For 6 crystals of space group P4/nmm, the lattice parameter a, density and electronic permittivity were calculated with PBE+D3(BJ) using VASP. The results are collected in the following table.

```
crystal,a (Å),density (g/cm³),electronic relative permittivity
LuIO,3.825,7.96,4.99
SbBrO,3.809,6.08,7.38
SrHI,4.303,4.74,4.51
SrHBr,4.200,4.40,3.98
SrHCl,4.078,3.58,3.58
CsNaS,4.748,3.54,3.92
```

Among the entries, SbBrO has the highest electronic permittivity, at 7.38, and SrHCl has the lowest electronic permittivity, at 3.58. As a rule, though not without exceptions, a higher electronic permittivity is accompanied by a higher density.

The trend does not hold for all pairs. The electronic permittivity of SbBrO is higher than that of LuIO (7.38 against 4.99), but its density is lower (6.08 g/cm³ against 7.96 g/cm³). Taken as a group, the 3 crystals that contain hydrogen have a mean electronic permittivity of 4.02, against 5.43 for the rest of the table. Descending one group of the periodic table in the series SrHCl 3.58, SrHBr 3.98, SrHI 4.51, the electronic permittivity increases at every step.